Using the unnamed code, the distance to the site's neighbours and maximum atomic spin moment of 8 gold-doped crystals that contain cobalt were calculated with PBEsol. The results are tabulated below.

| crystal | crystal structure | defect | mean distance to neighbours (Å) | max. spin moment of an atom (μB) |
|---|---|---|---|---|
| HfCoNiSi2 | C2/m | Au-doped, cell of 30 atoms | 2.3925 | 0.340 |
| Co | hcp | Au-doped, cell of 36 atoms | 2.5279 | 1.685 |
| Co5Ni4 | I4/mmm | Au-doped, cell of 27 atoms | 2.5324 | 1.703 |
| Fe2Co3Ni3 | Pmmm | Au-doped, cell of 32 atoms | 2.5551 | 2.665 |
| Co3Rh | Cu3Au type | Au-doped, cell of 32 atoms | 2.5643 | 1.735 |
| Al4CoNi3 | P4/mmm | Au-doped, cell of 64 atoms | 2.5739 | 0.496 |
| Co3PtSi4 | Amm2 | Au-doped, cell of 32 atoms | 2.7383 | 0.185 |
| HfCoPt6 | P4/mmm | Au-doped, cell of 32 atoms | 2.7985 | 2.175 |

The maximum atomic spin moment ranges from 0.185 μB for Au-doped Co3PtSi4 to 2.665 μB for Au-doped Fe2Co3Ni3. The maximum atomic spin moment and the distance to the site's neighbours do not appear to be related in any clear way here.